For 6 crystals that contain scandium, the table gives longitudinal speed of sound, Debye temperature, density and bulk modulus as calculated with r2SCAN in the unnamed code.

```
crystal             longitudinal speed of sound (km/s)  elastic Debye temperature (K)  density (g/cm³)  bulk modulus (GPa)
ScWO4 (Cmmm)                                      7.03                            539              7.0                 221
Sc2AlN3 (I4/mmm)                                 10.32                            956              4.2                 219
Sc4AlInN6 (Cmmm)                                  9.07                            809              5.0                 211
Sc2InN3 (I4/mmm)                                  8.17                            705              5.8                 202
ScIn3C3 (P6_3/mmc)                                5.86                            448              6.5                 125
LiScRhSb (F-43m)                                  5.31                            384              7.0                 117
```

- In most cases, the crystals with the higher density have the lower Debye temperature.
- Compare ScWO4 with ScIn3C3: density 7.0 g/cm³ against 6.5 g/cm³, Debye temperature 539 K against 448 K. The density of ScWO4 is higher, and still its Debye temperature is higher.
- For the 3 crystals that contain nitrogen, the mean density is 5.0 g/cm³. For the rest it is 6.8 g/cm³.